# Effective hole mass and Poisson's ratio in a set of crystals that contain titanium

The table below lists the effective hole mass and Poisson's ratio of 8 crystals that contain titanium, all of which were calculated with r2SCAN in VASP 6.6.1.

| crystal | hole mass (mₑ) | Poisson's ratio |
|---|---|---|
| TiO2 (C2/m) | 3.765 | 0.3470 |
| TiSiO4 (Cmmm) | 1.738 | 0.2522 |
| TiO2 (I4_1/amd) | 1.470 | 0.3555 |
| BaTiO3 (cubic perovskite) | 1.188 | 0.2281 |
| SrTiO3 (cubic perovskite) | 1.150 | 0.2348 |
| TiCdN2 (I-42d) | 0.980 | 0.3522 |
| MgTiGaIr (F-43m) | 0.675 | 0.3267 |
| TiO2 (fluorite) | 0.572 | 0.3444 |

At 0.3555, the Poisson's ratio of TiO2 (I4_1/amd) is the highest in the table, whereas BaTiO3 has the lowest Poisson's ratio, with 0.2281. Knowing the effective hole mass of a crystal in this table does not give a clear indication of its Poisson's ratio.